For this sheet I ran PET-OMAD-S calculations in UPET on 14 crystals that contain aluminium. The table gives the resulting formation energy and basal-plane lattice thermal conductivity at 300 K.

| crystal | structure | formation energy (eV/atom) | basal-plane lattice thermal conductivity at 300 K (W/(m K)) |
|---|---|---|---|
| AlAgHg2Se4 | I-42m | -0.38 | 0.6 |
| AlIn2Sb3 | P3m1 | -0.08 | 10.5 |
| AlTlAsP | R3m | -0.11 | 17.2 |
| Al2InSbP2 | I-4m2 | -0.26 | 26.5 |
| Al5Sb4As | R3m | -0.16 | 27.4 |
| Al4As3N | I-42m | -0.56 | 28.9 |
| AlInAsP | R3m | -0.33 | 30.9 |
| AlIn2P3 | P3m1 | -0.30 | 32.0 |
| Al4SbAsP2 | I-42m | -0.39 | 33.4 |
| AlGaAsP | R3m | -0.41 | 40.7 |
| AlGaB2N4 | R3m | -0.84 | 44.4 |
| AlGa3P4 | P3m1 | -0.44 | 54.1 |
| AlAs | wurtzite | -0.43 | 56.7 |
| Al2Ga3InN6 | P-4m2 | -0.77 | 75.5 |

I find the highest basal-plane lattice thermal conductivity at 300 K for Al2Ga3InN6 (75.5 W/(m K)) and the lowest for AlAgHg2Se4 (0.6 W/(m K)). Crystals with a higher basal-plane lattice thermal conductivity at 300 K mostly have a lower formation energy.

One counterexample is Al5Sb4As compared with AlAgHg2Se4. Its basal-plane lattice thermal conductivity at 300 K is higher (27.4 W/(m K) versus 0.6 W/(m K)), while its formation energy is higher (-0.16 eV/atom versus -0.38 eV/atom). Comparing Al4SbAsP2 with Al4As3N gives another exception: although Al4SbAsP2 has the higher basal-plane lattice thermal conductivity at 300 K, 33.4 W/(m K) against 28.9 W/(m K), its formation energy (-0.39 eV/atom) is higher than that of Al4As3N (-0.56 eV/atom).